The table below gives the work function and mean nearest-neighbour distance for 9 single layers. All values were obtained from r2SCAN calculations carried out in VASP.

```
crystal    work function (eV)  mean nearest-neighbour distance (Å)
MgSi12                  4.566                               2.2990
HfTaSe2S2               5.042                               2.5288
TiClO                   5.152                               2.1459
Nb3WTe6S2               5.153                               2.5884
TiSe2                   5.423                               2.5556
HfSnTe4                 5.476                               2.9006
TaMoSe4                 5.593                               2.5562
VF3                     6.306                               1.9488
CuCl2                   6.625                               2.2789
```

Values of the work function span the interval between 4.566 eV, found for MgSi12, and 6.625 eV, found for CuCl2. No systematic correlation between the work function and the mean nearest-neighbour distance is apparent in these data.